Let's start with the table. It has 7 sulfur vacancies, and the outward shift of the neighbours and maximum shift of a host atom for each come from calculations with PBEsol in VASP.

| crystal | crystal structure | defect | mean outward shift of neighbours (Å) | max. shift of a host atom (Å) |
|---|---|---|---|---|
| BaHfS3 | I4/mcm | S vacancy (6-fold site), cell of 29 atoms | 0.28 | 0.28 |
| ZnCu2GeS4 | I-42m | S vacancy, cell of 31 atoms | 0.31 | 0.72 |
| MgZn3S4 | P3m1 | S vacancy (site 1 of 4), +1% biaxial strain in the (0001) plane, cell of 31 atoms | -0.18 | 0.67 |
| WS2 | – | S vacancy, sheet, cell of 35 atoms | -0.02 | 0.08 |
| ZnCu2SnSe2S2 | Fmm2 | S vacancy, cell of 31 atoms | 0.32 | 0.63 |
| ZnS | P6_3mc | S vacancy (site 2 of 2), cell of 31 atoms | -0.21 | 0.55 |
| Mg2Pb2Se3S | Cm | S vacancy (next to 3 Mg and 3 Pb), cell of 31 atoms | 0.04 | 0.37 |

Knowing the outward shift of the neighbours of a crystal in this table doesn't really tell you much about its maximum shift of a host atom. Among these crystals, the S vacancy in ZnCu2GeS4 has the largest maximum shift of a host atom, 0.72 Å, while the S vacancy in WS2 has the smallest, 0.08 Å. The 4 crystals that contain zinc have a mean maximum shift of a host atom of 0.64 Å, and the rest have one of 0.24 Å.